## Calculated density, shear modulus and bulk modulus of crystals that contain cobalt

The density, shear modulus and bulk modulus given here for 11 crystals that contain cobalt are results of PET-OMat-S calculations run in UPET.

```
crystal,structure,density (g/cm³),shear modulus (GPa),bulk modulus (GPa)
CoNiSn,P3m1,9.5,30.2,147.17
CoNi2IrSi4,P2_1/m,7.8,72.6,175.99
MnCoB2,I-4m2,7.0,144.5,280.37
ScCo,CsCl type,5.7,53.9,114.03
Co7Rh,Fmmm,9.4,87.0,163.48
Cd2Co2N,Cmmm,8.5,24.7,96.65
Mn2FeCoNi10Pd2,I4/mmm,9.0,84.7,179.77
CoNi2Pt,P2/m,12.6,100.8,179.42
Ga2Co,P4/mmm,7.5,52.7,111.92
Fe8Co4Ni3Pd,Pmm2,8.6,42.9,149.28
Ti3CoNi4Si4,Pm,6.0,71.9,172.29
```

The bulk modulus and the shear modulus tend to rise together across the table. The tendency does not hold for CoNiSn and Ga2Co. Although CoNiSn has a higher bulk modulus, 147.17 GPa against 111.92 GPa, its shear modulus of 30.2 GPa is lower than the 52.7 GPa of Ga2Co. Among these crystals, the shear modulus is highest for MnCoB2 (144.5 GPa) and lowest for Cd2Co2N (24.7 GPa).